We calculated the mean nearest-neighbour distance and density of 14 crystals that contain copper with revPBE in SIESTA 5.4.2. The results are collected in the table below.

\begin{tabular}{lrrr}
\hline
crystal & structure & mean nearest-neighbour distance (Å) & density (g/cm³) \\
\hline
InCu6Sn & P4/mmm & 2.76 & 8.4 \\
ZrCu & Cm & 2.67 & 7.2 \\
Ni3Cu2AgBi2 & Pmm2 & 2.64 & 10.4 \\
Ni3CuAu2Sn6 & P-3m1 & 2.64 & 9.4 \\
AlCu & R-3m & 2.63 & 5.4 \\
Al8CoNiCu4Pt2 & Fmm2 & 2.56 & 7.5 \\
Al4CoCu2Pt & Pmm2 & 2.55 & 7.6 \\
LaCuSbO & P4/nmm & 2.55 & 6.6 \\
LaCuSbCl & R3m & 2.53 & 3.8 \\
Co2Cu & P4/mmm & 2.40 & 7.1 \\
SrCuOF & P4/nmm & 2.36 & 5.4 \\
CuS & P6\_3/mmc & 2.24 & 4.4 \\
CuScO2 & P6\_3/mmc & 1.94 & 4.4 \\
Cu2O & Pn-3m & 1.88 & 5.8 \\
\hline
\end{tabular}

- Of all crystals in the table, Ni3Cu2AgBi2 has the highest density and LaCuSbCl the lowest.
- The table shows a tendency for the density to increase with the mean nearest-neighbour distance. Some crystals do not fit this tendency.
- LaCuSbCl and Cu2O do not follow this tendency. LaCuSbCl has the larger mean nearest-neighbour distance (2.53 Å against 1.88 Å), but its density is lower (3.8 g/cm³ against 5.8 g/cm³).